For 8 crystals with the rock-salt structure, the formation energy and lattice parameter a were calculated with SevenNet-l3i5+D3(BJ) using SevenNet. The values are given below.

```
crystal  formation energy (eV/atom)   a (Å)
CdS                          -0.635  5.4313
SrTe                         -1.775  6.6196
SrSe                         -2.118  6.2192
SrS                          -2.311  5.9894
BaO                          -2.629  5.5687
MgO                          -2.840  4.2044
SrO                          -2.867  5.1595
KF                           -2.875  5.3445
```

In terms of formation energy, CdS comes out on top with -0.635 eV/atom, and KF at the bottom with -2.875 eV/atom. Formation energy and lattice parameter a follow each other loosely: the crystals with a higher formation energy are mostly those with a larger lattice parameter a. Exceptions exist, such as CdS compared with SrSe. The formation energy of CdS (-0.635 eV/atom) is higher than that of SrSe (-2.118 eV/atom), but its lattice parameter a (5.4313 Å) is smaller than 6.2192 Å. Although the formation energy is nearly equal for MgO (-2.840 eV/atom) and KF (-2.875 eV/atom), their lattice parameter a differs clearly: 4.2044 Å against 5.3445 Å.